**Volume per atom, formation energy and band gap on the k-point mesh of crystals of four elements**

Calculations with PBE+U in VASP give the volume per atom, formation energy and band gap on the k-point mesh of the 14 crystals of four elements shown in the table. A gap below 0.1 eV counts as zero.

```
crystal,volume per atom (Å³),formation energy (eV/atom),gap on the k-point mesh (eV)
SrDyMn2O5 (P4/nmm),13.2,-2.81,0.00
MnAu4WO6 (P-1),16.9,-1.14,0.00
Fe2Pb4Bi2O13 (Imm2),14.8,-1.40,0.00
Zn3Cr4CdO12 (Im-3),10.2,-1.78,0.00
Gd2Mo4Si3C3 (Cmcm),14.4,-0.36,0.00
SrV2GeO6 (Cc),13.4,-2.58,0.88
CoSeO4F (C2/c),13.1,-1.30,1.23
FePbPO5 (C2/m),13.1,-2.05,1.95
SrCr2Ge2O8 (P-3),16.2,-2.25,2.15
RbCrCoF6 (C2/m),16.0,-2.87,2.69
Li2Co5Si4O14 (P-1),11.4,-2.36,2.81
Sr6Gd2W3O18 (R-3m),14.8,-3.04,3.14
BaFeC2O6 (R-3c),13.1,-2.24,3.87
Cs4MgNi3F12 (R-3m),16.3,-2.84,5.38
```

The largest volume per atom in the table belongs to MnAu4WO6, with 16.9 Å³. The smallest belongs to Zn3Cr4CdO12, with 10.2 Å³. Within this set, the formation energy does not follow the volume per atom in any clear way. Compare SrDyMn2O5 and CoSeO4F. Their volumes per atom are close (13.2 Å³ and 13.1 Å³), while their formation energies are not (-2.81 eV/atom and -1.30 eV/atom). For the 11 entries that contain oxygen, the volume per atom averages 13.7 Å³. For all other entries it averages 15.6 Å³.